Here we have 9 crystals that contain vanadium. Their degree of spin polarisation near the Fermi level, maximum atomic spin moment and volume per atom were computed with PBE, using Quantum ESPRESSO. The volumes here come from PBE, which usually makes them slightly larger than measured and the densities slightly too low.

| crystal | degree of spin polarisation (%) | max. spin moment of an atom (μB) | volume per atom (Å³) |
|---|---|---|---|
| Zr2VCN2 (Immm) | 2.74 | 0.121 | 11.351 |
| Zr3VCN3 (Amm2) | 10.85 | 0.652 | 11.558 |
| TiNbVN3 (Imm2) | 14.45 | 0.599 | 9.765 |
| TaV2MoS6 (R3) | 58.33 | 1.302 | 17.024 |
| VPt3 (Cu3Au type) | 72.60 | 1.438 | 14.990 |
| BaSrV2S6 (P-6m2) | 80.22 | 0.781 | 21.719 |
| Sr2VO4 (I4/mmm) | 83.19 | 0.622 | 13.338 |
| Ca2VSbO6 (I4/m) | 99.78 | 1.449 | 12.078 |
| NaVS2 (R-3m) | 100.00 | 1.740 | 18.229 |

As a rule, crystals with a larger volume per atom here also have a larger maximum atomic spin moment, though not every pair follows it. The tendency does not hold for BaSrV2S6 compared with Ca2VSbO6. Although the volume per atom of BaSrV2S6 is larger, at 21.719 Å³ against 12.078 Å³, its maximum atomic spin moment of 0.781 μB is smaller than the 1.449 μB of Ca2VSbO6. At one end of the volume per atom range we find BaSrV2S6 with 21.719 Å³, and at the other end TiNbVN3 with 9.765 Å³. If we split the table, the 3 crystals that contain sulfur average 18.991 Å³ in volume per atom, the remaining ones 12.180 Å³.